# Crystals of space group P-3m1: transverse speed of sound, Poisson's ratio, Young's modulus and elastic constant C13

The transverse speed of sound, Poisson's ratio, Young's modulus and elastic constant C13 shown here for 9 crystals of space group P-3m1 were not measured but calculated, with SevenNet-l3i5 as implemented in SevenNet.

| crystal | transverse speed of sound (km/s) | Poisson's ratio | Young's modulus (GPa) | C13 (GPa) |
|---|---|---|---|---|
| TaNbN2 | 3.891 | 0.2729 | 438 | 144 |
| HfTi2CN2 | 4.174 | 0.2437 | 355 | 139 |
| Zr3HfTi2N6 | 4.017 | 0.2883 | 322 | 184 |
| HfMoN2 | 2.957 | 0.3722 | 268 | 293 |
| Ba3Zr2SnO9 | 3.746 | 0.2523 | 220 | 93 |
| AlCo2 | 3.106 | 0.3635 | 183 | 148 |
| CrMo3N4 | 2.579 | 0.4247 | 157 | 244 |
| Co2RuSi6 | 2.062 | 0.4348 | 65 | 152 |
| SrZrI2 | 1.970 | 0.2682 | 59 | 27 |

Crystals with a higher Young's modulus generally also had a higher transverse speed of sound. An exception to this tendency was TaNbN2: its Young's modulus was higher than that of HfTi2CN2 (438 GPa against 355 GPa), yet its transverse speed of sound was lower (3.891 km/s against 4.174 km/s). The 5 crystals that contain nitrogen had a mean Young's modulus of 308 GPa, against 132 GPa for the others.